# Density, mean nearest-neighbour distance and formation energy of crystals that contain calcium

This table contains calculated values of density, mean nearest-neighbour distance and formation energy for 7 crystals that contain calcium. The calculations used PET-MAD-S 1.6 and were carried out in UPET 0.3.1. The column for mean atomic mass is derived from the composition alone.

| crystal | density (g/cm³) | mean atomic mass (u) | mean nearest-neighbour distance (Å) | formation energy (eV/atom) |
|---|---|---|---|---|
| CaTiF6 (Fm-3m) | 2.40 | 25.2 | 1.918 | -3.93 |
| CaLiY6 (P-6m2) | 3.69 | 72.6 | 3.568 | 0.17 |
| CaHgCl3 (R3c) | 4.04 | 69.4 | 2.777 | -1.72 |
| CaPb2Cl6 (I4/mmm) | 4.15 | 74.1 | 2.768 | -1.69 |
| CaIn2 (P6_3/mmc) | 5.52 | 89.9 | 3.032 | -0.58 |
| Ca2WN2 (C2/m) | 5.95 | 58.4 | 2.110 | -0.86 |
| CaLaCd4 (F-43m) | 6.89 | 104.8 | 3.163 | -0.38 |

Mean nearest-neighbour distance ranges from 1.918 Å for CaTiF6 to 3.568 Å for CaLiY6. Crystals with a larger mean nearest-neighbour distance mostly have a higher formation energy as well. The tendency does not hold for CaHgCl3 compared with Ca2WN2. Although the mean nearest-neighbour distance of CaHgCl3 is larger (2.777 Å against 2.110 Å), its formation energy, -1.72 eV/atom, is lower than the -0.86 eV/atom of Ca2WN2.